Listed here are the surface energy and mean nearest-neighbour distance of 17 films with (110) faces, each value calculated with PET-MAD-S 1.6 in UPET.

\begin{tabular}{lrrrr}
\hline
crystal & crystal structure & film & surface energy (J/m²) & mean nearest-neighbour distance (Å) \\
\hline
BaTe(110) & rock salt & 12.5 Å & 0.6 & 3.435 \\
TlCl(110) & rock salt & 11.2 Å & 0.2 & 3.104 \\
YCu(110) & CsCl type & 12.1 Å & 1.1 & 2.875 \\
InAs(110) & rock salt & 12.0 Å & 0.6 & 2.750 \\
Pd(110) & fcc & 11.1 Å & 1.8 & 2.705 \\
YPtSb(110) & half-Heusler & 4.6 Å & 1.2 & 2.698 \\
WMo(110) & CsCl type & 4.5 Å & 3.1 & 2.585 \\
SnP(110) & I4mm & 8.1 Å & 0.5 & 2.584 \\
WSi2(110) & I4/mmm & 20.4 Å & 2.2 & 2.555 \\
TiCu(110) & P4/nmm & 8.8 Å & 2.1 & 2.533 \\
V(110) & bcc & 12.7 Å & 2.6 & 2.505 \\
SnSeS(110) & Imma & 5.4 Å & 0.3 & 2.488 \\
ZnBeSe2(110) & I-42d & 3.9 Å & 0.4 & 2.205 \\
Zr2HfTi2N5(110) & I4/mmm & 6.7 Å & 1.4 & 2.142 \\
SiS2(110) & I-42d & 9.7 Å & 0.7 & 2.081 \\
LaB6(110) & Pm-3m & 14.7 Å & 2.7 & 1.871 \\
SrC2(110) & I4/mmm & 8.7 Å & 0.4 & 1.762 \\
\hline
\end{tabular}

There is no clear tendency linking the mean nearest-neighbour distance with the surface energy among these crystals. With a mean nearest-neighbour distance of 2.585 Å for WMo(110) and 2.584 Å for SnP(110), the two are close in mean nearest-neighbour distance. Their surface energy, however, is 3.1 J/m² and 0.5 J/m². In this table the largest mean nearest-neighbour distance belongs to BaTe(110), with 3.435 Å, and the smallest mean nearest-neighbour distance to SrC2(110), with 1.762 Å.